Calculated density of states near the Fermi level and volume per atom of crystals that contain antimony

For 16 crystals that contain antimony, the table gives the density of states near the Fermi level and volume per atom as calculated with rev-vdW-DF2 in VASP. The column of mean atomic mass follows from the chemical formula and was not calculated. Not all of the crystals considered here are known to be obtainable, since calculations of this kind cannot decide the question, and some exist only on paper.

| crystal | mean atomic mass (u) | DOS within 0.2 eV of the Fermi level (states/eV per atom) | volume per atom (Å³) |
|---|---|---|---|
| MnPtSb (P4_2/mmc) | 123.93 | 0.48 | 20.36 |
| SnPbSbCl (Amm2) | 120.78 | 0.34 | 30.22 |
| Sb2AsTe2 (C2/m) | 114.73 | 0.26 | 29.92 |
| WSbCl (P-6m2) | 113.68 | 0.77 | 20.90 |
| Cd2Si2Sb3I3 (Cm) | 102.70 | 0.34 | 29.49 |
| ScInSbI (P-6m2) | 102.11 | 0.89 | 31.33 |
| NbSbBr (P-6m2) | 98.19 | 0.69 | 23.53 |
| InBSb2 (Pmma) | 92.29 | 0.32 | 26.52 |
| SiSbBr (P3m1) | 76.58 | 0.35 | 26.68 |
| GeSb2S4 (R-3m) | 63.48 | 0.39 | 22.34 |
| AlBSbAs (R3m) | 58.62 | 0.34 | 19.72 |
| CoSbSO2 (Pmm2) | 48.95 | 0.41 | 14.53 |
| InB2SbN2 (P3m1) | 47.70 | 0.13 | 12.20 |
| GaBSb2N4 (Pmm2) | 47.51 | 0.34 | 14.45 |
| GaB3Sb2N2 (R3m) | 46.71 | 0.13 | 13.91 |
| BSbN2 (C2/m) | 40.15 | 0.12 | 12.20 |

- In most cases, where the volume per atom is larger, the mean atomic mass is higher too.
- Compare ScInSbI and MnPtSb: the first has the larger volume per atom, 31.33 Å³ against 20.36 Å³, but its mean atomic mass is lower, 102.11 u against 123.93 u.
- Likewise, SiSbBr has the larger volume per atom when compared with WSbCl (26.68 Å³ against 20.90 Å³), but the mean atomic mass of SiSbBr, 76.58 u, is lower than that of WSbCl, 113.68 u.
- Among the crystals, 4 contain nitrogen. Their volumes per atom average 13.19 Å³, those of the others 24.63 Å³.